**Table of band gap, extinction coefficient at 193 nm and refractive index at 589 nm for crystals of two elements**

This table holds calculated band gap, extinction coefficient at 193 nm and refractive index at 589 nm for 12 crystals of two elements. The calculations used r2SCAN and were run in VASP.

| crystal | structure | band gap (eV) | extinction coefficient at 193 nm | refractive index at 589 nm |
|---|---|---|---|---|
| W2Si | P-31m | 0.00 | 2.650 | 4.482 |
| TaP | I4_1md | 0.00 | 2.552 | 4.088 |
| GeSe2 | Pbcn | 0.00 | 2.110 | 3.860 |
| PbSe2 | Pbcn | 0.29 | 1.834 | 3.620 |
| GaIr | Pnma | 0.00 | 2.144 | 3.416 |
| Ti5Si3 | P6_3/mcm | 0.00 | 2.220 | 3.143 |
| TiSe2 | Pbcn | 0.19 | 1.351 | 3.128 |
| WO2 | Pbca | 0.00 | 1.073 | 2.851 |
| HgSe | P6_3/mmc | 0.00 | 1.540 | 2.730 |
| NbO2 | Pbca | 0.00 | 1.309 | 2.707 |
| HgS | P6_3/mmc | 0.00 | 1.253 | 2.582 |
| ZnO | zinc blende | 1.12 | 0.386 | 2.053 |

Crystals with a higher refractive index at 589 nm mostly have a higher extinction coefficient at 193 nm as well. The tendency does not hold for GeSe2 and Ti5Si3. With 3.860 against 3.143, GeSe2 has the higher refractive index at 589 nm, but its extinction coefficient at 193 nm, 2.110, is lower than that of Ti5Si3, 2.220.